**Calculated formation energy, mean nearest-neighbour distance and maximum zone-centre phonon frequency without LO shift for crystals of space group Pmm2**

For 12 crystals of space group Pmm2, the formation energy, mean nearest-neighbour distance and maximum zone-centre phonon frequency without LO shift were calculated with PET-MAD-S 1.6 using UPET, and the results are given below.

\begin{tabular}{lrrr}
\hline
crystal & formation energy (eV/atom) & mean nearest-neighbour distance (Å) & max. phonon at Γ, no LO shift (cm⁻¹) \\
\hline
In2Ag3Au3 & -0.020 & 2.87 & 173 \\
In2CuAg & 0.079 & 2.82 & 173 \\
MgPbTeSe & -0.816 & 2.79 & 262 \\
KYPt2As2 & -0.873 & 2.67 & 243 \\
TaW3Si3Ge & 0.113 & 2.61 & 394 \\
Mg4PTe2Br & -1.022 & 2.57 & 396 \\
SiGe7 & 0.002 & 2.43 & 380 \\
Cu3AsP & 0.050 & 2.31 & 364 \\
Ti3Mo5N8 & -1.038 & 2.13 & 579 \\
ZrTi3V2N6 & -1.679 & 2.09 & 617 \\
Sc2AlGaN4 & -1.482 & 1.99 & 683 \\
Ti4V3MoN4 & -1.176 & 1.99 & 732 \\
\hline
\end{tabular}

The mean nearest-neighbour distance and the maximum zone-centre phonon frequency without LO shift tend to move in opposite directions: a larger mean nearest-neighbour distance usually goes with a lower maximum zone-centre phonon frequency without LO shift. Compared with Cu3AsP, TaW3Si3Ge has a larger mean nearest-neighbour distance (2.61 Å against 2.31 Å) but a higher maximum zone-centre phonon frequency without LO shift (394 cm⁻¹ against 364 cm⁻¹), which runs against the trend.